The table lists the formation energies of 14 crystals of space group Pmm2, calculated with r2SCAN in GPAW 26.7.0. The mean atomic mass is not a result of the calculations but follows from the formula.

```
crystal        mean atomic mass (u)  formation energy (eV/atom)
TaNb3P4                        72.9                       -1.09
Nb2WMoAs4                      95.7                       -0.45
TiMoSi2                        50.0                       -0.36
Al4Sb3P                        63.0                       -0.35
AlGaIn2Sb2As2                  90.0                       -0.32
CoNi2PdSi8                     42.3                       -0.32
Al5GaSb6                       77.9                       -0.27
Cu3SbS4                        55.1                       -0.24
Ga2BiSb                       117.5                       -0.14
CoPdBiAs                      112.3                       -0.03
RhRu3                         101.5                        0.01
Ge7Sn                          78.4                        0.03
CoRu3                          90.5                        0.13
V3GeSnC3                       47.5                        0.37
```

No evident pattern links the formation energy to the mean atomic mass among these crystals.